Calculated work function and density of states near the Fermi level of films that contain silicon

Listed below are the work function and density of states near the Fermi level of 6 films that contain silicon, as calculated using rVV10 and the VASP code. These calculations were performed on structures relaxed earlier with r2SCAN.

| crystal | crystal structure | film | work function (eV) | DOS within 0.2 eV of the Fermi level (states/eV per atom) |
|---|---|---|---|---|
| NiPtSi2(100) | Pmn2_1 | 5.2 Å | 4.845 | 0.448 |
| TiSi2(001) | Cmcm | 7.1 Å | 4.591 | 0.450 |
| ThOs2Si2(100) | I4/mmm | 8.4 Å | 4.470 | 0.714 |
| NbWSi2Ge2(100) | C2/m | 16.3 Å | 4.356 | 0.460 |
| TiSi(100) | Cmmm | 7.2 Å | 4.079 | 0.717 |
| HfSi(100) | Pnma | 17.1 Å | 3.227 | 0.520 |

The largest work function in the table is that of NiPtSi2(100), at 4.845 eV, whereas HfSi(100), at 3.227 eV, has the smallest. For most of the crystals, a higher density of states near the Fermi level goes together with a smaller work function. An exception is ThOs2Si2(100): its density of states near the Fermi level (0.714 states/eV per atom) is higher than that of NbWSi2Ge2(100) (0.460 states/eV per atom), yet its work function (4.470 eV) is larger than that of NbWSi2Ge2(100) (4.356 eV).